Summary of defect formation energy, maximum shift of a host atom and gap between filled and empty levels in point defects in crystals that contain zirconium

Below are defect formation energy, maximum shift of a host atom and gap between filled and empty levels of 9 point defects in crystals that contain zirconium, all computed with PBEsol using GPAW.

```
crystal,crystal structure,defect,defect formation energy (eV),max. shift of a host atom (Å),gap between filled and empty levels (eV)
ZrSiTe,P4/nmm,"Si-on-Te antisite, cell of 24 atoms",1.30,0.077,0.0
Zr2HfS6,–,"S vacancy (next to 1 Hf and 2 Zr), sheet, cell of 26 atoms",3.05,0.327,0.0
ZrSiC2,R3m,"Zr-on-Si antisite, cell of 28 atoms",-0.36,0.223,0.8
ZrSnS4,Imma,"H interstitial, cell of 25 atoms",-0.12,0.190,0.0
ZrHf2S6,–,"Zr vacancy, sheet, cell of 35 atoms",7.32,0.776,1.1
Zr3HfO8,I-42m,"Zr interstitial, cell of 25 atoms",2.39,0.261,0.7
ZrTiO4,Pmc2_1,"Ti vacancy, cell of 23 atoms",15.87,1.130,0.6
ZrSi2Ge3N8,R-3m,"N vacancy (next to 3 Ge and 1 Si), cell of 27 atoms",2.95,1.123,0.0
Zr3SiO8,Cmmm,"Zr vacancy (site 1 of 2), cell of 23 atoms",14.99,0.240,0.0
```

The largest maximum shift of a host atom belongs to the Ti vacancy in ZrTiO4 (1.130 Å), the smallest to the Si-on-Te antisite in ZrSiTe (0.077 Å). A larger maximum shift of a host atom mostly goes with a higher defect formation energy. Compared with the Zr vacancy in Zr3SiO8, the N vacancy in ZrSi2Ge3N8 has a larger maximum shift of a host atom (1.123 Å, 0.240 Å) and still a lower defect formation energy (2.95 eV, 14.99 eV). Compared with the Si-on-Te antisite in ZrSiTe, the Zr-on-Si antisite in ZrSiC2 too has a larger maximum shift of a host atom (0.223 Å to 0.077 Å) and yet a lower defect formation energy (-0.36 eV to 1.30 eV).

All defects are neutral. Their energies refer to atoms exchanged with the pure elements.